# Calculated lattice parameter a, density and bulk modulus for crystals with the hcp structure

Here are 6 crystals with the hcp structure with their lattice parameter a, density and bulk modulus. The values were calculated with EAM, using LAMMPS.

| crystal | a (Å) | density (g/cm³) | bulk modulus (GPa) |
|---|---|---|---|
| Ru | 2.70 | 12.36 | 459.35 |
| Pd | 2.74 | 11.92 | 194.65 |
| Re | 2.76 | 21.02 | 382.24 |
| Au | 2.88 | 19.20 | 166.06 |
| Ag | 2.90 | 10.54 | 104.91 |
| Zr | 3.23 | 6.47 | 97.09 |

Zr has the largest lattice parameter a in the table, at 3.23 Å. The smallest lattice parameter a belongs to Ru, at 2.70 Å. The bulk modulus and the lattice parameter a mostly move in opposite directions here, with a higher bulk modulus usually meaning a smaller lattice parameter a. The tendency does not hold for Re and Pd. Although Re has a higher bulk modulus (382.24 GPa against 194.65 GPa), its lattice parameter a (2.76 Å) is larger than that of Pd (2.74 Å).